## Results for point defects in crystals that contain strontium, distance to the site's neighbours, maximum atomic spin moment and change in volume per atom

For 8 point defects in crystals that contain strontium, the distance to the site's neighbours, maximum atomic spin moment and change in volume per atom were computed with PBEsol in Quantum ESPRESSO. The table shows them.

```
crystal	crystal structure	defect	mean distance to neighbours (Å)	max. spin moment of an atom (μB)	change in volume (%)
Sr2In2O5	Ima2	5% P	2.49	0.321	2.886
BaSrTi2O6	Pmm2	N-doped, cell of 30 atoms	2.03	0.561	1.002
Sr2ZrTiO6	I4/m	16.7% N	2.07	0.546	1.972
SrTiO3	cubic perovskite	16.7% N	1.98	0.530	1.993
SrCdF4	R-3m	O-doped, cell of 24 atoms	2.44	0.760	0.666
SrCaF4	R-3m	Ag-doped, −1.5% biaxial strain in the (0001) plane, cell of 24 atoms	2.38	0.538	0.493
SrFeCO2	P4/mmm	16.7% N	1.79	1.959	-0.618
Sr2HfTiO6	I4/m	In-doped, cell of 40 atoms	2.10	0.090	2.244
```

Sr2In2O5 with 5% P has the largest change in volume per atom in the table (2.886 %). The smallest change in volume per atom belongs to SrFeCO2 with 16.7% N (-0.618 %). On the whole, the change in volume per atom is smaller where the maximum atomic spin moment is larger. N-doped BaSrTi2O6 and Ag-doped SrCaF4 go against this. The maximum atomic spin moment of N-doped BaSrTi2O6 is larger (0.561 μB against 0.538 μB), but its change in volume per atom is larger (1.002 % against 0.493 %). Close in maximum atomic spin moment (0.530 μB for SrTiO3 with 16.7% N, 0.538 μB for Ag-doped SrCaF4), the two differ clearly in change in volume per atom: 1.993 % and 0.493 %.